# Calculated minimum direct gaps of crystals that contain iodine

This table presents the minimum direct gaps of 16 crystals that contain iodine. The values were computed with PBE using FLEUR MaX-R8.1. Before the calculations, the structures were relaxed with PBE+D3(BJ). The mean atomic mass is obtained from the formula, not from the computational results.

```
crystal           minimum direct gap (eV)  mean atomic mass (u)
Na3HI2 (P4/mmm)                      3.88                 53.96
K3HI2 (P4/mmm)                       3.60                 62.02
BeIBr (Ima2)                         4.51                 71.94
YIO (P4/nmm)                         3.65                 77.27
Rb3HI2 (P4/mmm)                      3.32                 85.20
MgI2 (CdI2 type)                     3.77                 92.70
LaIO (P4/nmm)                        3.17                 93.94
CuI (P3m1)                           1.58                 95.22
NaAuICl (Pmm2)                       1.29                 95.58
CuAuICl (Pmm2)                       0.19                105.72
Cs3HI2 (P4/mmm)                      3.02                108.92
AgAuICl (Pmm2)                       0.17                116.80
BiIO (P4/nmm)                        1.86                117.29
LiBiI4 (C2/m)                        2.04                120.59
CdI2 (P3m1)                          2.44                122.07
SbI3 (R-3)                           2.02                125.62
```

The minimum direct gap ranges from 0.17 eV for AgAuICl to 4.51 eV for BeIBr. As a rule, those crystals whose minimum direct gap is larger have a mean atomic mass that is lower.

Not every crystal fits. CdI2 has a larger minimum direct gap than NaAuICl (2.44 eV against 1.29 eV), but a higher mean atomic mass (122.07 u against 95.58 u). A further counterexample is provided by LiBiI4 and CuAuICl. Although the minimum direct gap of LiBiI4 is larger (2.04 eV against 0.19 eV), its mean atomic mass is higher, at 120.59 u as opposed to 105.72 u for CuAuICl. Averaged over the 3 crystals that contain chlorine, the minimum direct gap is 0.55 eV. For the remaining crystals the average is 2.99 eV. Replacing one element by its heavier congeners gives Na3HI2 3.88 eV, K3HI2 3.60 eV, Rb3HI2 3.32 eV, Cs3HI2 3.02 eV, and the minimum direct gap decreases each time.